**Calculated mean nearest-neighbour distance, elastic constant C44 and longitudinal speed of sound for a set of crystals of four elements**

The table lists mean nearest-neighbour distance, elastic constant C44 and longitudinal speed of sound for 6 crystals of four elements, calculated at the r2SCAN level with the unnamed code.

\begin{tabular}{lrrr}
\hline
crystal & mean nearest-neighbour distance (Å) & C44 (GPa) & longitudinal speed of sound (km/s) \\
\hline
Ca6SiSnN2 (Fm-3m) & 2.62 & 46.9 & 6.09 \\
Al3NiPtRh (P4mm) & 2.54 & 114.4 & 5.61 \\
Al3Ga3SbAs5 (P3m1) & 2.47 & 38.5 & 5.30 \\
TaVMoP3 (P3m1) & 2.43 & 189.2 & 6.91 \\
Hf2TaC2N (P3m1) & 2.24 & 203.0 & 6.25 \\
KLaSn2O6 (Fm-3m) & 2.19 & 90.5 & 6.93 \\
\hline
\end{tabular}

Ca6SiSnN2 has the largest mean nearest-neighbour distance (2.62 Å), KLaSn2O6 the smallest (2.19 Å). Where the longitudinal speed of sound is higher, the mean nearest-neighbour distance is usually smaller. Compared with Al3Ga3SbAs5, Ca6SiSnN2 has a higher longitudinal speed of sound, 6.09 km/s against 5.30 km/s, but a larger mean nearest-neighbour distance, 2.62 Å against 2.47 Å.